The bulk modulus, minimum optical phonon frequency and Young's modulus of selected crystals that contain silver, as calculated

The table below collects the bulk modulus, minimum optical phonon frequency and Young's modulus for 11 crystals that contain silver. Every value comes from a MACE-MPA-0 calculation carried out in MACE 0.3.16.

<table>
<tr><th>crystal</th><th>structure</th><th>bulk modulus (GPa)</th><th>min. optical phonon at Γ (cm⁻¹)</th><th>Young's modulus (GPa)</th></tr>
<tr><td>Cd2AgH3O</td><td>P4/mmm</td><td>74.1</td><td>−296.14</td><td>46</td></tr>
<tr><td>Sr2NbAgO6</td><td>Fm-3m</td><td>126.2</td><td>−188.51</td><td>64</td></tr>
<tr><td>InAgHg2Se4</td><td>Cm</td><td>38.6</td><td>18.23</td><td>31</td></tr>
<tr><td>NaAg4Br5</td><td>C2/m</td><td>34.4</td><td>31.61</td><td>24</td></tr>
<tr><td>Li4InAg2Bi</td><td>R3m</td><td>35.4</td><td>36.99</td><td>37</td></tr>
<tr><td>Ag2AuSn</td><td>Pm</td><td>71.8</td><td>37.23</td><td>43</td></tr>
<tr><td>CoAg2Sn</td><td>Pm</td><td>77.4</td><td>55.55</td><td>57</td></tr>
<tr><td>Ag3Rh3Sb2</td><td>P4mm</td><td>107.9</td><td>56.28</td><td>92</td></tr>
<tr><td>Mg2Ag5</td><td>C2/m</td><td>69.6</td><td>66.91</td><td>66</td></tr>
<tr><td>AlCoAg</td><td>P3m1</td><td>110.5</td><td>71.40</td><td>101</td></tr>
<tr><td>Co2AgIr</td><td>Pmm2</td><td>148.6</td><td>83.50</td><td>164</td></tr>
</table>

In general, the bulk modulus follows the Young's modulus: where the Young's modulus is higher, the bulk modulus is usually higher too. Set against Sr2NbAgO6, Ag3Rh3Sb2 breaks the pattern: with 92 GPa its Young's modulus is higher than the 64 GPa of Sr2NbAgO6, but with 107.9 GPa its bulk modulus is lower than the 126.2 GPa of Sr2NbAgO6. The same kind of departure appears when Mg2Ag5 is compared with Cd2AgH3O. The Young's modulus of Mg2Ag5 is higher, at 66 GPa versus 46 GPa, while its bulk modulus is lower, at 69.6 GPa versus 74.1 GPa. For the 3 crystals that contain cobalt, the mean Young's modulus comes to 107 GPa, against 50 GPa for the other entries.

Readers of the phonon tables should take any negative frequency to mean an imaginary frequency, and a structure that shows one is not stable in the form in which it was computed.